**Crystals of space group I-42m that contain oxygen and their calculated lattice parameter c and density**

For 6 crystals of space group I-42m that contain oxygen, the lattice parameter c and density were calculated with LAK, using VASP 6.6.1, and are collected in the table that follows. The column of mean atomic masses is derived from the formulas and not from the calculations.

| crystal | c (Å) | mean atomic mass (u) | density (g/cm³) |
|---|---|---|---|
| KScHf2O6 | 8.228 | 54 | 6.99 |
| KLaHf2O6 | 8.348 | 63 | 7.61 |
| KLaNb2O6 | 8.155 | 46 | 5.72 |
| KYNb2O6 | 8.135 | 41 | 5.28 |
| KHf2BiO6 | 8.341 | 70 | 8.51 |
| KScNb2O6 | 8.043 | 37 | 4.88 |

In most cases, the crystals whose density is higher are also those whose lattice parameter c is larger. Consider, as a counterexample, KHf2BiO6 and KLaHf2O6. The density is 8.51 g/cm³ for KHf2BiO6 and 7.61 g/cm³ for KLaHf2O6, whereas the lattice parameter c is 8.341 Å and 8.348 Å, so the lattice parameter c of KHf2BiO6 is smaller despite its higher density.

Among these crystals, KLaHf2O6 has the largest lattice parameter c and KScNb2O6 the smallest. The series KScNb2O6 8.043 Å, KYNb2O6 8.135 Å, KLaNb2O6 8.155 Å differs only in one element, taken from successive rows of the same group. Along it, the lattice parameter c increases throughout. For the 3 crystals that contain niobium, the mean lattice parameter c amounts to 8.111 Å, compared with 8.306 Å for the remainder of the table.